**Density of states near the Fermi level and work function calculated for films that contain niobium**

The table below gives density of states near the Fermi level and work function for 14 films that contain niobium. All values were obtained from LDA calculations carried out in VASP 6.6.1. Prior to these calculations, the structures were relaxed with r2SCAN.

| crystal | crystal structure | film | DOS within 0.2 eV of the Fermi level (states/eV per atom) | work function (eV) |
|---|---|---|---|---|
| Zr3HfNbN5(010) | Imm2 | 4.5 Å | 0.503 | 3.1 |
| Zr2NbCN2(010) | Imm2 | 6.8 Å | 0.305 | 3.2 |
| TiNbN2(001) | I4_1/amd | 4.3 Å | 0.735 | 3.3 |
| NbVC(11-20) | P3m1 | 7.5 Å | 0.784 | 3.7 |
| TaNb2CN2(110) | I4mm | 4.4 Å | 0.519 | 3.8 |
| Nb2Ni(100) | I4/mcm | 6.2 Å | 1.504 | 3.9 |
| Nb4Sn3(101) | I4/mmm | 10.6 Å | 0.764 | 4.0 |
| Nb2Mo3(110) | C2/m | 12.7 Å | 0.808 | 4.3 |
| Nb2Al3Cu(10-10) | P6_3/mmc | 13.3 Å | 0.530 | 4.4 |
| TaNb2Al9(001) | Immm | 17.2 Å | 0.346 | 4.5 |
| NbSi2(0001) | P6_222 | 4.4 Å | 0.555 | 4.6 |
| Ta5NbC3N3(010) | Amm2 | 13.6 Å | 0.351 | 4.8 |
| NbMo(110) | CsCl type | 13.6 Å | 0.823 | 4.8 |
| NbNi4P2(001) | P4_2/mnm | 8.8 Å | 0.785 | 5.0 |

The density of states near the Fermi level ranges from 0.305 states/eV per atom for Zr2NbCN2(010) to 1.504 states/eV per atom for Nb2Ni(100). The work function does not follow the density of states near the Fermi level in any evident way here. A similar density of states near the Fermi level does not imply a similar work function, as NbVC(11-20) and NbNi4P2(001) show: 0.784 states/eV per atom and 0.785 states/eV per atom in density of states near the Fermi level, but 3.7 eV and 5.0 eV in work function.